# Table of films with (010) faces with computed band gap and electron affinity

For 8 films with (010) faces, we calculated band gap and electron affinity with rSCAN as implemented in VASP, and the results are collected below. The structures used here had already been relaxed with PBEsol.

```
crystal         crystal structure    film  band gap (eV)  electron affinity (eV)
SiGeO4(010)                  Cmmm  15.3 Å            2.7                     5.4
AgBi2S3Br(010)             P2_1/m  10.0 Å            1.4                     4.1
Ga2AsP(010)                    Cm  11.7 Å            1.5                     4.0
ZnCd3Se4(010)                  Cm   6.3 Å            2.3                     3.9
Sb4Te3Se3(010)               C2/m   4.2 Å            1.6                     3.7
Li2HfO3(010)                 C2/c  13.4 Å            3.6                     2.1
Na2SO4(010)                  Fddd   7.3 Å            5.0                     1.8
RbC2N3(010)                  Pbcm   9.8 Å            4.9                     1.6
```

As a rule, crystals with a larger electron affinity here have a smaller band gap, though not every pair follows it. The tendency does not hold for SiGeO4(010) compared with Ga2AsP(010). Although the electron affinity of SiGeO4(010) is larger, at 5.4 eV against 4.0 eV, its band gap of 2.7 eV is larger than the 1.5 eV of Ga2AsP(010). At one end of the electron affinity range we find SiGeO4(010) with 5.4 eV, and at the other end RbC2N3(010) with 1.6 eV.